The table lists the densities of states near the Fermi level of 10 crystals that contain platinum, calculated with optB88-vdW in SIESTA. The crystal structures were relaxed beforehand with PBEsol, a different method from the one used for these values. The column of mean atomic mass depends only on the formula of each crystal, not on the calculations.

| crystal | DOS within 0.2 eV of the Fermi level (states/eV per atom) | mean atomic mass (u) |
|---|---|---|
| CoPtSi2 (Pmc2_1) | 0.231 | 78 |
| Ni2Pt2Si3Ge (Pm) | 0.240 | 83 |
| NiPtIr2Si4 (Pm) | 0.199 | 94 |
| CoPtSi (P6_3/mmc) | 0.571 | 94 |
| PdPtSiGe (Pmn2_1) | 0.253 | 101 |
| PtIrSi2 (Pmc2_1) | 0.148 | 111 |
| PtSi (Pnma) | 0.223 | 112 |
| TiPt6Si2 (P-62m) | 0.259 | 142 |
| Pt6Si2Sn (P-62m) | 0.203 | 149 |
| Pt6Si2Pb (P-62m) | 0.215 | 159 |

The highest and lowest values of the density of states near the Fermi level are those of CoPtSi (0.571 states/eV per atom) and PtIrSi2 (0.148 states/eV per atom). For these crystals, the density of states near the Fermi level and the mean atomic mass appear unrelated.